This entry collects density of states near the Fermi level and work function of 8 films that contain copper, each obtained with revPBE in SIESTA 5.4.2. Before these calculations, all structures had been relaxed with PBE.

```
crystal         crystal structure                    film  DOS within 0.2 eV of the Fermi level (states/eV per atom)  work function (eV)
Cu5W(10-10)                P6_322                   3.9 Å                                                      0.560               3.811
Hf4CuAu(100)                 C2/m                  22.9 Å                                                      0.993               3.206
Ni3Cu(10-10)                    –  9 Å, Cu at the surface                                                      1.607               4.724
CuAuSn8(100)                 C222                  10.0 Å                                                      0.459               3.993
Al3CuIr(11-20)               P3m1                   8.4 Å                                                      0.375               4.400
ZnCu4(110)                   I4/m                   8.2 Å                                                      0.309               3.804
CuSe2(100)                   Pnnm                   7.6 Å                                                      0.634               4.729
Al4CuRu(11-20)               R-3m                   8.2 Å                                                      0.474               4.124
```

Sorting by density of states near the Fermi level does not bring the work functions into any clear order.